## Computed band gaps for a set of crystals of two elements

The table lists the band gaps of 7 crystals of two elements, calculated with r2SCAN in GPAW. All calculations use structures previously relaxed with PBE. The mean atomic mass is fixed by the formula and does not depend on the calculations.

| crystal | band gap (eV) | mean atomic mass (u) |
|---|---|---|
| HfGa (WC type) | 0.0 | 124.11 |
| SiSn7 (P-43m) | 0.0 | 107.38 |
| GeTe (rock salt) | 0.3 | 100.11 |
| ZnTe (zinc blende) | 1.7 | 96.49 |
| ScSb (P6_3/mmc) | 0.0 | 83.36 |
| MgSe (wurtzite) | 3.3 | 51.64 |
| SiO2 (P6_3/mmc) | 6.0 | 20.03 |

The table shows a broad inverse relation between mean atomic mass and band gap: a higher mean atomic mass usually accompanies a smaller band gap. The trend does not hold for GeTe relative to ScSb: mean atomic mass 100.11 u against 83.36 u, band gap 0.3 eV against 0.0 eV. The crystal with the higher mean atomic mass thus has the larger band gap.